The table holds band gaps for 8 crystals of space group P4/mmm. The values come from WC calculations run in FLEUR MaX-R8.1. All calculations use structures relaxed earlier with PBEsol. No calculation lies behind the mean atomic mass. The formula fixes it.

```json
[
  {"crystal": "InAu2N", "mean atomic mass (u)": 130.69, "band gap (eV)": 0.0},
  {"crystal": "Ti2CuRu", "mean atomic mass (u)": 65.09, "band gap (eV)": 0.0},
  {"crystal": "AlRu2Si", "mean atomic mass (u)": 64.30, "band gap (eV)": 0.0},
  {"crystal": "Rb2TaNbO6", "mean atomic mass (u)": 54.08, "band gap (eV)": 1.5},
  {"crystal": "Mn2Co2N", "mean atomic mass (u)": 48.35, "band gap (eV)": 0.0},
  {"crystal": "Na2IF", "mean atomic mass (u)": 47.97, "band gap (eV)": 4.0},
  {"crystal": "K2TaNbO6", "mean atomic mass (u)": 44.80, "band gap (eV)": 1.6},
  {"crystal": "Na2TaNbO6", "mean atomic mass (u)": 41.58, "band gap (eV)": 1.7}
]
```

As a rule, a larger band gap goes with a lower mean atomic mass, though not in every case. Rb2TaNbO6 goes against this: its band gap is larger than that of Mn2Co2N (1.5 eV against 0.0 eV), yet its mean atomic mass is higher (54.08 u against 48.35 u). Band gap drops steadily down the group: Na2TaNbO6 1.7 eV, K2TaNbO6 1.6 eV, Rb2TaNbO6 1.5 eV.